### Comparing net spin moment per atom outside the frozen 4f shells, volume per atom and formation energy across crystals of space group I4/mcm that contain silicon

In this example we look at 10 crystals of space group I4/mcm that contain silicon. For each of them the table gives the net spin moment per atom outside the frozen 4f shells, volume per atom and formation energy, all calculated with PBE using VASP.

```
crystal      net moment per atom, without frozen 4f (μB)  volume per atom (Å³)  formation energy (eV/atom)
NdFe4Co5Si4                                          0.6                  12.4                      -0.410
ErCo9Si4                                             0.4                  12.0                      -0.485
TmCo9Si4                                             0.4                  12.0                      -0.483
HoFe4Ni5Si4                                          0.5                  12.3                      -0.517
SmCo9Si4                                             0.4                  12.2                      -0.485
TbCo9Si4                                             0.4                  12.1                      -0.489
TbMn9Si4                                             0.5                  12.7                      -0.382
TbNi9Si4                                             0.0                  12.3                      -0.586
PrFe9Si4                                             0.8                  12.6                      -0.383
ErFe9Si4                                             0.5                  12.2                      -0.389
```

If we sort the table by formation energy, TbMn9Si4 comes out on top with -0.382 eV/atom, and TbNi9Si4 sits at the bottom with -0.586 eV/atom. There is a clear trend between the net spin moment per atom outside the frozen 4f shells and the formation energy. On the whole, the crystals with a larger net spin moment per atom outside the frozen 4f shells also show a higher formation energy. The comparison of HoFe4Ni5Si4 with TmCo9Si4 goes against the trend. Although HoFe4Ni5Si4 has the larger net spin moment per atom outside the frozen 4f shells of the two, 0.5 μB rather than 0.4 μB, its formation energy is lower: -0.517 eV/atom against -0.483 eV/atom. The mean formation energy is -0.425 eV/atom for the 4 crystals that contain iron and -0.485 eV/atom for the crystals that remain.